# Computed substitution energy and change in volume per atom in a set of carbon-doped crystals

Listed here are 12 carbon-doped crystals together with their substitution energy and change in volume per atom. The values were computed with PET-OMAD-S in UPET 0.3.1.

```
crystal     crystal structure                     defect  substitution energy (eV)  change in volume (%)
MgSnAs2                   R3m  C-doped, cell of 28 atoms                     2.573                -4.295
Nb2MoN3                 P-6m2  C-doped, cell of 24 atoms                     0.851                 0.243
LaRu3B2                P6/mmm  C-doped, cell of 36 atoms                     0.881                -0.362
Zr2AlN               P6_3/mmc  C-doped, cell of 32 atoms                     1.807                 0.647
Si5Ge                   P-3m1  C-doped, cell of 36 atoms                     0.910                -3.757
K4PCl                    R-3m  C-doped, cell of 24 atoms                     5.445                -2.900
RuB2                     Pmmn  C-doped, cell of 24 atoms                     1.790                -0.515
InB2As2P                 P3m1  C-doped, cell of 24 atoms                     2.646                -0.028
In5As3P2                  R3m  C-doped, cell of 30 atoms                     3.151                -2.756
Ti2Pb2P3F3               Pmmm  C-doped, cell of 30 atoms                     2.196                -1.832
Si3Ge4Sn                   Cm  C-doped, cell of 32 atoms                     1.546                -4.446
AlGa4P2N3                 R3m  C-doped, cell of 30 atoms                     2.306                -0.053
```

No clear connection between the substitution energy and the change in volume per atom is apparent in these data. A mean substitution energy of 3.149 eV is found for the 5 crystals that contain phosphorus, and one of 1.480 eV for the others. The substitution energy ranges from 0.851 eV for C-doped Nb2MoN3 to 5.445 eV for C-doped K4PCl.

The defects considered carry no charge, and the pure elements serve as the reference for added or removed atoms.